Density and minimum direct gap for crystals that contain nitrogen

For 14 crystals that contain nitrogen, I calculated the density and minimum direct gap with WC, using SIESTA 5.4.2. The values are collected below.

```
crystal              density (g/cm³)  minimum direct gap (eV)
NaNO2 (Imm2)                   2.114                     2.53
Si3N4 (P6_3/m)                 3.155                     4.25
Al2BN3 (P3m1)                  3.271                     3.96
GaAl3N4 (P3m1)                 3.972                     3.34
Ba2H3NO6 (P-62m)               4.208                     2.42
ScAlN2 (R-3m)                  4.218                     2.54
Y2Si3N4O3 (P-42_1m)            4.322                     3.39
TiNF (half-Heusler)            4.604                     2.29
Sc2GaN3 (Immm)                 5.186                     1.68
MgZrN2 (R-3m)                  5.195                     2.04
ScAlIn2N4 (Cm)                 5.306                     1.45
GaN (zinc blende)              6.032                     1.72
ZnSnN2 (Pna2_1)                6.454                     0.22
Hf3Ge3N8 (Pm)                  7.157                     1.31
```

- As a rule, though not without exceptions, a higher density goes together with a smaller minimum direct gap in this table.
- This does not hold for Y2Si3N4O3 and NaNO2. Although the density of Y2Si3N4O3 is higher (4.322 g/cm³ compared with 2.114 g/cm³), its minimum direct gap is larger (3.39 eV compared with 2.53 eV).
- A mean density of 3.548 g/cm³ is found for the 3 crystals that contain oxygen, compared with 4.959 g/cm³ for the remainder.
- Of the crystals listed, Hf3Ge3N8 has the highest density, at 7.157 g/cm³, while NaNO2 has the lowest, at 2.114 g/cm³.